For 10 crystals that contain aluminium, the band gap and effective electron mass were calculated with PBE using Quantum ESPRESSO, and the results are collected in the table below. Note on method: the structures were relaxed with PBEsol ahead of, and independently of, the calculations reported here.

| crystal | structure | band gap (eV) | electron mass (mₑ) |
|---|---|---|---|
| AlPO4 | P3_121 | 5.7 | 0.5 |
| Y2ScAlO6 | R3 | 4.8 | 1.3 |
| ScAlO3 | I4/mcm | 2.8 | 1.2 |
| AlBi3O6 | R3 | 2.3 | 1.3 |
| AlIn3O6 | R3 | 1.8 | 0.2 |
| LuYAl2O6 | I-42m | 3.9 | 0.7 |
| YAlO3 | R-3c | 5.1 | 1.1 |
| YAlO3 | R32 | 4.3 | 0.5 |
| AlBO3 | R-3c | 5.9 | 0.9 |
| AlGa2InO6 | P-3m1 | 2.3 | 0.3 |

Within this set, knowing the effective electron mass of a crystal says little about its band gap.